Computed band gap, lattice parameter c and volume per atom across crystals of space group Pnnm

This page gives calculated band gap, lattice parameter c and volume per atom for 12 crystals of space group Pnnm. The calculations were done in SIESTA 5.4.2 at the LDA level.

```
crystal  band gap (eV)  c (Å)  volume per atom (Å³)
RuAs2              0.4   2.97                  16.6
NiSb2              0.0   3.80                  20.4
LiAgS2             0.0   3.56                  17.2
RuSb2              0.0   3.18                  21.1
RuSe2              0.6   3.73                  18.1
FeSe2              0.2   3.51                  15.9
FeSb2              0.0   3.12                  19.3
RuP2               0.5   2.85                  14.1
FeS2               0.9   3.33                  12.9
CrGeTe2            0.0   4.02                  24.1
CdCl2              2.7   3.84                  23.0
CoAs2              0.0   3.06                  15.0
```

- There is a rough trend that the volume per atom is larger where the lattice parameter c is larger.
- The trend breaks for FeS2 and RuAs2. FeS2 has a lattice parameter c of 3.33 Å and RuAs2 one of 2.97 Å, yet the volume per atom is 12.9 Å³ for FeS2 and 16.6 Å³ for RuAs2, so smaller for FeS2.
- LiAgS2 and RuSb2 also go against the trend: the lattice parameter c of LiAgS2 is larger (3.56 Å against 3.18 Å), yet its volume per atom is smaller (17.2 Å³ against 21.1 Å³).
- In terms of lattice parameter c, RuP2 sits at the low end with 2.85 Å and CrGeTe2 at the high end with 4.02 Å.